We calculate densities of states near the Fermi level for 8 crystals of space group R3m with rev-vdW-DF2, running Quantum ESPRESSO 7.5, and list the results below. We take structures that were relaxed beforehand with PBE, not with the method of these calculations. The mean atomic mass follows from the formula of each crystal and is no output of the calculations.

```
crystal,mean atomic mass (u),DOS within 0.2 eV of the Fermi level (states/eV per atom)
Ga3InSb2P2,78.68,0.049
Hf2NbMoC4,74.23,0.327
Ta2NbMoC4,74.85,0.399
ZrWBC,74.47,0.407
HfTi2V2N5,44.61,0.593
HfTaSiC,99.88,0.611
ZrTaSiC,78.07,0.644
TaNbSiC,78.49,0.675
```

The density of states near the Fermi level is highest for TaNbSiC (0.675 states/eV per atom) and lowest for Ga3InSb2P2 (0.049 states/eV per atom). In this table the density of states near the Fermi level and the mean atomic mass show no clear relation. We split the table: 3 crystals contain silicon and average 0.643 states/eV per atom for the density of states near the Fermi level, the remaining ones 0.355 states/eV per atom.